**Substitution energy, density of states near the Fermi level, change in volume per atom and distance to the site's neighbours of indium-doped crystals that contain palladium**

Using the unnamed code with PBEsol, the substitution energy, density of states near the Fermi level, change in volume per atom and distance to the site's neighbours were calculated for 10 indium-doped crystals that contain palladium, and the results are collected in the table below.

| crystal | crystal structure | defect | substitution energy (eV) | DOS within 0.4 eV of the Fermi level (states/eV per atom) | change in volume (%) | mean distance to neighbours (Å) |
|---|---|---|---|---|---|---|
| CeMgPd | P-62m | In-doped, cell of 27 atoms | 1.101 | 3.188 | 2.33 | 3.099 |
| AuPdSn8 | C222 | In-doped, cell of 30 atoms | 0.023 | 0.403 | -0.15 | 2.937 |
| CaPd5Se | P4/mmm | In-doped, cell of 28 atoms | 0.139 | 0.360 | -0.80 | 2.834 |
| Pd5SnP | P4/mmm | In-doped, cell of 28 atoms | -0.162 | 0.354 | -0.18 | 2.832 |
| PdSe2 | Pa-3 | In-doped, cell of 24 atoms | 0.351 | 0.559 | 3.54 | 2.775 |
| LaYZn5Pd5 | P3m1 | In-doped, cell of 36 atoms | 0.261 | 0.430 | 1.32 | 2.750 |
| PdPtGe | Pm | In-doped, cell of 27 atoms | 0.415 | 0.263 | 1.43 | 2.730 |
| BaPdSiGe2 | I4mm | In-doped, cell of 25 atoms | 0.406 | 0.354 | 1.68 | 2.719 |
| PdPtSi2 | P2_1/m | In-doped, −3% biaxial strain in the (010) plane, cell of 32 atoms | 0.659 | 0.219 | 1.24 | 2.705 |
| V2AuPdS4 | P-3m1 | In-doped, cell of 32 atoms | 5.140 | 0.425 | 5.75 | 2.496 |

The largest change in volume per atom is found for In-doped V2AuPdS4 and the smallest for In-doped CaPd5Se, with values of 5.75 % and -0.80 %. The change in volume per atom and the substitution energy seem to follow each other: in most cases, a crystal with a larger change in volume per atom also has a higher substitution energy. An exception is In-doped PdSe2: its change in volume per atom is larger than that of In-doped PdPtSi2 (3.54 % against 1.24 %), yet its substitution energy is lower (0.351 eV against 0.659 eV).